These are calculated values, not measured ones: substitution energy, density of states near the Fermi level, change in volume per atom and distance to the site's neighbours for 10 point defects in crystals that contain phosphorus, computed with PBEsol using VASP.

<table>
<tr><th>crystal</th><th>crystal structure</th><th>defect</th><th>substitution energy (eV)</th><th>DOS within 0.4 eV of the Fermi level (states/eV per atom)</th><th>change in volume (%)</th><th>mean distance to neighbours (Å)</th></tr>
<tr><td>Ru4AsP</td><td>P4mm</td><td>Ge-doped, cell of 24 atoms</td><td>0.0</td><td>1.01</td><td>-0.09</td><td>2.5786</td></tr>
<tr><td>Nb2Cd3P4</td><td>P-43m</td><td>Mg-doped, cell of 36 atoms</td><td>-0.8</td><td>0.56</td><td>-0.20</td><td>2.4923</td></tr>
<tr><td>CoP</td><td>Pnma</td><td>Ni-doped, cell of 32 atoms</td><td>0.6</td><td>0.50</td><td>0.43</td><td>2.4286</td></tr>
<tr><td>ZrNiP2</td><td>P4/nmm</td><td>S-doped, cell of 32 atoms</td><td>0.1</td><td>0.49</td><td>0.25</td><td>2.6668</td></tr>
<tr><td>Al4In2As5P</td><td>P3m1</td><td>Be-doped, cell of 36 atoms</td><td>1.1</td><td>0.34</td><td>-1.09</td><td>2.5792</td></tr>
<tr><td>TiMoP2</td><td>Imm2</td><td>As-doped, cell of 36 atoms</td><td>0.8</td><td>0.29</td><td>0.67</td><td>2.5232</td></tr>
<tr><td>CdSnP2</td><td>R3m</td><td>Sb-doped, cell of 28 atoms</td><td>1.1</td><td>0.18</td><td>2.10</td><td>2.6449</td></tr>
<tr><td>Ca2SnPCl3</td><td>P4/mmm</td><td>Si-doped, cell of 28 atoms</td><td>1.6</td><td>0.10</td><td>0.74</td><td>2.8366</td></tr>
<tr><td>Al6GaSbP6</td><td>R3m</td><td>Hg-doped, cell of 42 atoms</td><td>0.8</td><td>0.07</td><td>0.35</td><td>2.6347</td></tr>
<tr><td>B4PN3</td><td>Pmm2</td><td>Te-doped, cell of 32 atoms</td><td>6.9</td><td>0.05</td><td>3.94</td><td>2.0768</td></tr>
</table>

The change in volume per atom ranges from -1.09 % for Be-doped Al4In2As5P up to 3.94 % for Te-doped B4PN3. There is a tendency for the change in volume per atom to be smaller where the density of states near the Fermi level is higher.

Ge-doped Ru4AsP and Be-doped Al4In2As5P go against this: the density of states near the Fermi level of Ge-doped Ru4AsP is higher (1.01 states/eV per atom against 0.34 states/eV per atom), yet its change in volume per atom is larger (-0.09 % against -1.09 %). A further exception is As-doped TiMoP2 compared with Hg-doped Al6GaSbP6. Its density of states near the Fermi level is higher (0.29 states/eV per atom vs. 0.07 states/eV per atom), while its change in volume per atom is larger (0.67 % vs. 0.35 %). The defects are neutral, and their energies are for atoms exchanged with the pure elements.